For 12 crystals that contain tellurium, the volume per atom, elastic constant C44 and Debye temperature given below were calculated with Stillinger-Weber using LAMMPS. Calculations of this kind do not show whether all of these crystals can be made. Some of them exist only on paper.

```
crystal      structure  volume per atom (Å³)  C44 (GPa)  elastic Debye temperature (K)
CdTe            P6_422                  32.1       5.79                            125
Hg5Te4Se         I-4m2                  32.5      18.32                            143
Hg4TeSe3         P-43m                  29.5      21.12                            158
HgCdTe2         P6_3mc                  33.8      15.42                            161
ZnCd4Te4Se       I-4m2                  31.5      24.20                            202
Zn6Te5Se          P3m1                  27.4      21.96                            226
Zn2Cd3Te3S2        R3m                  27.5      22.66                            230
Cd2TeS           I-42d                  29.1      29.95                            238
Zn6Te5S           P31m                  26.8      22.05                            239
ZnCd3TeSe3        P3m1                  27.9      27.11                            246
Zn3CdTe2Se2       P3m1                  26.7      26.45                            249
Cd8TeSe3S4        P3m1                  26.9      30.88                            274
```

The elastic constant C44 and the Debye temperature tend to rise together: a higher elastic constant C44 usually means a higher Debye temperature. For ZnCd4Te4Se and Zn6Te5S, the elastic constant C44 is 24.20 GPa and 22.05 GPa, and the Debye temperature is 202 K and 239 K. Here the crystal with the higher elastic constant C44 has the lower Debye temperature, against the tendency. Cd8TeSe3S4 has the highest elastic constant C44 in the table, 30.88 GPa, and CdTe the lowest, 5.79 GPa.